# Calculated formation energy and band gap of crystals of space group C222 that contain selenium

We begin with a table of 15 crystals of space group C222 that contain selenium and their formation energy and band gap. The values come from calculations with r2SCAN, carried out in GPAW. We should keep in mind that the mean atomic mass is taken from the formula. It is not a calculated result.

```
crystal       formation energy (eV/atom)  mean atomic mass (u)  band gap (eV)
ZnCd3PbTe4Se                      -0.494                   120           0.52
ZnCd3HgTe4Se                      -0.525                   119           0.78
Cd3Te2Se                          -0.519                   112           0.38
Cd2TeSe                           -0.651                   108           0.99
MgZnCd3Te4Se                      -0.690                   102           1.44
ZnBeCd3Te4Se                      -0.557                   100           1.40
Zr3HfSe8                          -1.430                    90           0.26
Zn3Te2Se                          -0.479                    88           0.85
ZrHfGe2Se8                        -0.643                    87           0.23
Zn6Te4SeS                         -0.657                    84           1.63
In4Cu2AsPSe4                      -0.499                    84           0.00
ZrHfTi2Se8                        -1.236                    83           0.00
ZrTi3Se8                          -1.176                    72           0.00
Mg3Te2Se                          -1.071                    68           1.87
Al4Cu2AsPSe4                      -0.725                    55           1.22
```

Although Zn6Te4SeS and ZrHfTi2Se8 differ little in mean atomic mass (84 u against 83 u), their band gaps are clearly apart: 1.63 eV against 0.00 eV. In this table the mean atomic mass and the band gap show no clear relation to each other. The 4 crystals that contain zirconium have a mean band gap of 0.12 eV, while the others average 1.01 eV. Whether all of these crystals can be made is a question that calculations of this kind leave open, and some of them exist only on paper.